## Tellurium-doped crystals: distance to the site's neighbours and substitution energy

The values of distance to the site's neighbours and substitution energy in the table come from SevenNet-l3i5+D3(BJ) calculations in SevenNet on 13 tellurium-doped crystals.

| crystal | crystal structure | defect | mean distance to neighbours (Å) | substitution energy (eV) |
|---|---|---|---|---|
| WSeS | P-6m2 | Te-doped, cell of 48 atoms | 2.7076 | 0.95 |
| Li6BrCl5 | P2/m | Te-doped, cell of 24 atoms | 2.7138 | 4.11 |
| BaIF | P4/nmm | Te-doped, cell of 24 atoms | 4.0191 | 2.29 |
| GaIn3Se4 | P3m1 | Te-doped, cell of 32 atoms | 2.8202 | 0.47 |
| GaIn3Se3S | P3m1 | Te-doped, cell of 32 atoms | 2.8176 | 0.79 |
| CaP | P-62m | Te-doped, cell of 36 atoms | 2.5366 | -0.06 |
| Sb4AsPS4 | Cm | Te-doped, cell of 30 atoms | 2.9431 | 0.58 |
| GaInAsP | R3m | Te-doped, cell of 32 atoms | 2.6738 | 0.05 |
| LuScBr2O2 | P4mm | Te-doped, cell of 24 atoms | 3.2552 | 2.19 |
| WMoSe2S2 | P-6m2 | Te-doped, cell of 24 atoms | 2.7060 | 0.91 |
| Cu3PS4 | Pmn2_1 | Te-doped, cell of 32 atoms | 2.4978 | 1.14 |
| GaAs | zinc blende | Te-doped, cell of 54 atoms | 2.7001 | 1.94 |
| Bi2SeO2 | I4/mmm | Te-doped, cell of 25 atoms | 3.5605 | 0.41 |

The substitution energy does not follow the distance to the site's neighbours in any clear way here. Te-doped Li6BrCl5 and Te-doped GaAs have nearly the same distance to the site's neighbours (2.7138 Å and 2.7001 Å) but clearly different values of the substitution energy (4.11 eV and 1.94 eV). The table places Te-doped Li6BrCl5 at the top in substitution energy, with 4.11 eV, and Te-doped CaP at the bottom, with -0.06 eV. Averaged over the 4 crystals that contain phosphorus, the substitution energy comes to 0.43 eV, against 1.56 eV for the rest. Defect energies refer to neutral defects, with atoms exchanged with the pure elements.